Crystals of space group I-4m2 that contain sulfur and their calculated band gap, density of states near the Fermi level, volume per atom and density

For 12 crystals of space group I-4m2 that contain sulfur, the band gap, density of states near the Fermi level, volume per atom and density given below were obtained from PBE calculations performed with VASP.

| crystal | band gap (eV) | DOS within 0.2 eV of the Fermi level (states/eV per atom) | volume per atom (Å³) | density (g/cm³) |
|---|---|---|---|---|
| W4SN | 0.00 | 0.8 | 14.01 | 15.44 |
| W4CS | 0.00 | 0.6 | 14.13 | 15.27 |
| W4BS | 0.00 | 0.6 | 14.37 | 14.99 |
| Ti4CS | 0.00 | 0.6 | 15.47 | 4.21 |
| Ga2GeS4 | 0.00 | 0.2 | 19.40 | 4.16 |
| ScGaGeS4 | 0.00 | 0.2 | 19.98 | 3.75 |
| GaInGeS4 | 0.00 | 0.2 | 20.73 | 4.41 |
| GaGeSbS4 | 0.00 | 0.2 | 21.34 | 4.36 |
| InGeSbS4 | 0.00 | 0.1 | 22.86 | 4.54 |
| SnAs2Te2S2 | 0.00 | 0.6 | 25.83 | 5.40 |
| In2SnTe2S2 | 0.00 | 0.3 | 28.35 | 5.59 |
| SnSb2Te2S2 | 0.00 | 0.4 | 28.94 | 5.59 |

Among the crystals considered, W4SN has the highest density (15.44 g/cm³) and ScGaGeS4 the lowest (3.75 g/cm³). The density of states near the Fermi level tends to be higher where the density is higher, although the trend is not strict. Not all crystals follow this pattern. The density is higher for In2SnTe2S2 (5.59 g/cm³) than for Ti4CS (4.21 g/cm³), whereas the density of states near the Fermi level of In2SnTe2S2 (0.3 states/eV per atom) is lower than that of Ti4CS (0.6 states/eV per atom). The 3 crystals that contain tungsten have a mean density of 15.23 g/cm³, compared with 4.67 g/cm³ for the remainder.